## Exercise on crystals of three elements: volume per atom and density

For this exercise we calculated the volume per atom and density of 18 crystals of three elements with PBE, using VASP, and collected the results in the table.

| crystal | structure | volume per atom (Å³) | density (g/cm³) |
|---|---|---|---|
| Ca3Si2N | Fmmm | 29.32 | 1.80 |
| Na3AlO3 | P4/mmm | 15.04 | 2.27 |
| Si2BO3 | P4mm | 11.86 | 2.68 |
| BaNbI6 | Fm-3m | 59.86 | 3.44 |
| Ga2Ge2O3 | I2_13 | 22.67 | 3.48 |
| NaPtCl3 | cubic perovskite | 24.07 | 4.47 |
| Mg3BiSb | P4mm | 29.63 | 4.52 |
| Zn2Be3Se5 | I-4m2 | 19.79 | 4.64 |
| TiPdSe4 | I4/mmm | 24.67 | 5.28 |
| HfIn2Se5 | P3m1 | 30.25 | 5.51 |
| InSbO2 | C2/c | 19.41 | 5.74 |
| Ti2TeS | P6_3/mmc | 18.36 | 5.78 |
| Cd2HgTe3 | P3m1 | 36.44 | 6.14 |
| SiBi2Te5 | I4mm | 34.79 | 6.47 |
| Y2TaN3 | P-6m2 | 15.42 | 7.19 |
| Yb2YC | P4/mmm | 22.70 | 8.18 |
| Be3W2N | P4mm | 13.23 | 8.55 |
| Ta3GaC3 | Pm-3m | 12.48 | 12.33 |

- The density is highest for Ta3GaC3, at 12.33 g/cm³, and lowest for Ca3Si2N, at 1.80 g/cm³.
- The density does not follow the volume per atom in any recognisable way in this set.
- A crystal's density is its mean atomic mass divided by its volume per atom. For masses in u and volumes in Å³, the conversion factor to g/cm³ is 1.6605.
- Although Ga2Ge2O3 and Yb2YC agree closely in volume per atom (22.67 Å³ and 22.70 Å³), the density of Ga2Ge2O3 is 3.48 g/cm³ and that of Yb2YC is 8.18 g/cm³.
- Among the crystals that contain oxygen, 4 in number, the density averages 3.54 g/cm³. The other crystals average 6.02 g/cm³.